Calculations with PET-OMAD-S in UPET 0.3.1 supply the mean nearest-neighbour distance and density of the 12 crystals of space group P-6m2 that contain oxygen shown below. The mean atomic mass given in the table is determined by the composition alone and does not derive from the calculations.

```
crystal    mean nearest-neighbour distance (Å)  density (g/cm³)  mean atomic mass (u)
In2CO                                   2.2395              7.0                    64
BaSrO2                                  2.6165              5.8                    64
Lu2ScGaO6                               2.0412              7.4                    56
Ga2InCuO4                               1.9707              6.7                    48
HfSiO4                                  1.6978              3.3                    45
AlGaIn2O6                               1.9653              6.2                    42
Sc2InCuO4                               2.0158              5.1                    42
MgVCu2O4                                1.9239              5.0                    33
MgZnO2                                  2.0065              4.5                    30
KSrCO3F                                 1.8254              3.1                    29
Sc2AlGaO6                               1.9401              4.4                    28
SiGeO4                                  1.6372              2.4                    27
```

Crystals with a larger mean nearest-neighbour distance tend, on the whole, to have a higher density as well. An exception is found in BaSrO2 and Lu2ScGaO6. The mean nearest-neighbour distance of BaSrO2 is larger (2.6165 Å against 2.0412 Å), but its density, at 5.8 g/cm³, is lower than that of Lu2ScGaO6, at 7.4 g/cm³. Although the mean nearest-neighbour distance of Lu2ScGaO6 (2.0412 Å) is close to that of MgZnO2 (2.0065 Å), their densities differ markedly: 7.4 g/cm³ against 4.5 g/cm³. Of the crystals in the table, BaSrO2 has the largest mean nearest-neighbour distance, at 2.6165 Å, and SiGeO4 the smallest, at 1.6372 Å.